This section reports calculated formation energy, minimum optical phonon frequency and volume per atom for 15 crystals of space group I4/m that contain oxygen. All values come from SevenNet-l3i5 calculations carried out in SevenNet.

| crystal | formation energy (eV/atom) | min. optical phonon at Γ (cm⁻¹) | volume per atom (Å³) |
|---|---|---|---|
| Ba2ZrPbO6 | -2.4771 | 12.0 | 15.849 |
| Ba2HfPbO6 | -2.5450 | 14.5 | 15.592 |
| ZrHfPb2O6 | -2.4921 | -86.0 | 14.388 |
| Sr2ZrHfO6 | -3.3126 | -89.3 | 14.155 |
| Sr2ZrSnO6 | -2.7397 | -91.6 | 14.092 |
| Sr2TiPbO6 | -2.4029 | -79.4 | 13.717 |
| Ca2ZrHfO6 | -3.2620 | -169.4 | 13.405 |
| Ca2ZrSnO6 | -2.6909 | -169.9 | 13.354 |
| Sr2HfRuO6 | -2.5825 | -46.0 | 13.222 |
| Ca2ScNbO6 | -3.0430 | -155.7 | 12.764 |
| Ca2ZrTiO6 | -3.1454 | -146.7 | 12.541 |
| Ca2NbRuO6 | -2.3240 | -134.0 | 12.273 |
| La2AlGaO6 | -2.9871 | -87.9 | 11.604 |
| Ca2TiRuO6 | -2.4480 | -117.7 | 11.578 |
| Zr4HfO10 | -3.3149 | 91.0 | 11.284 |

The volume per atom and the minimum optical phonon frequency do not appear to be related in any consistent way here.

Where the table shows a negative frequency, the mode is in fact imaginary. This means the structure in question is not stable in its present form. Some of the crystals considered exist only on paper, and calculations of this type give no indication of whether all of them can be made.